**Films with (001) faces: minimum direct gap and electron affinity**

We ran PBEsol calculations in SIESTA 5.4.2 for 14 films with (001) faces. The table shows the resulting minimum direct gap and electron affinity. We did not relax the structures again here. They had already been relaxed with PBE.

```
crystal          crystal structure             film  minimum direct gap (eV)  electron affinity (eV)
ZrHfO4(001)                   P2_1           15.9 Å                    3.259                   0.959
LuNbO4(001)                   P2_1           16.0 Å                    2.806                   0.991
Li2CO3(001)                   C2/c           11.5 Å                    5.149                   1.143
CsGaS2(001)                   C2/c            5.5 Å                    3.076                   1.650
ScTaO4(001)                   P2/c           10.3 Å                    3.241                   3.285
CaWO4(001)                  I4_1/a           11.5 Å                    3.815                   3.623
Ge(001)                   P4_32_12  9.0 Å, H-capped                    1.382                   3.689
MgWO4(001)                    P2/c            7.5 Å                    2.849                   4.000
In2MoO6(001)              P4_2/mnm            4.8 Å                    0.879                   4.259
HfSnO4(001)                 P2_1/c            5.4 Å                    2.233                   4.510
ZnWO4(001)                    P2/c            7.5 Å                    2.843                   4.696
Al4GeO8(001)                  C2/m           22.9 Å                    1.781                   4.925
Al2Ga2SiO8(001)               C2/m           15.0 Å                    1.557                   5.127
TiSi2O6(001)                  C2/c            5.0 Å                    0.581                   6.658
```

Of all entries, TiSi2O6(001) has the largest electron affinity, 6.658 eV. ZrHfO4(001) has the smallest one, 0.959 eV. On the whole, the electron affinity is smaller in crystals whose minimum direct gap is larger.

CaWO4(001) breaks the pattern when set beside LuNbO4(001). Its minimum direct gap is larger (3.815 eV against 2.806 eV). Its electron affinity, however, is larger (3.623 eV against 0.991 eV). Compare LuNbO4(001) and ZnWO4(001). The minimum direct gap is almost equal (2.806 eV and 2.843 eV). The electron affinity is clearly different (0.991 eV and 4.696 eV).